# Calculated lattice parameter a and longitudinal speed of sound of crystals of space group P6_3mc

Below are 14 crystals of space group P6_3mc with their lattice parameter a and longitudinal speed of sound, all calculated with MACE-MPA-0+D3(BJ) using MACE 0.3.16.

| crystal | a (Å) | longitudinal speed of sound (km/s) |
|---|---|---|
| TiSiC2 | 3.142 | 8.4 |
| YAlCO | 3.430 | 7.9 |
| YScCO | 3.529 | 6.9 |
| NbAlC2 | 3.390 | 6.5 |
| YGaCO | 3.405 | 6.4 |
| YInCO | 3.603 | 5.6 |
| NbInC2 | 3.484 | 5.1 |
| In3AsP2 | 4.222 | 4.4 |
| NaLi2Sb | 4.725 | 4.4 |
| ZnHgS2 | 3.976 | 4.0 |
| NbTlC2 | 3.500 | 3.5 |
| ZnHgSe2 | 4.167 | 3.3 |
| Cd4HgSe5 | 4.352 | 3.1 |
| HgZnTe2 | 4.475 | 3.1 |

As a tendency, the longitudinal speed of sound is lower where the lattice parameter a is larger. Compare NaLi2Sb and ZnHgSe2: NaLi2Sb has the larger lattice parameter a (4.725 Å, 4.167 Å), but the higher longitudinal speed of sound (4.4 km/s, 3.3 km/s). Compare In3AsP2 with NbTlC2 as well. The lattice parameter a of In3AsP2 is larger (4.222 Å versus 3.500 Å), while its longitudinal speed of sound is higher (4.4 km/s versus 3.5 km/s), which is another exception.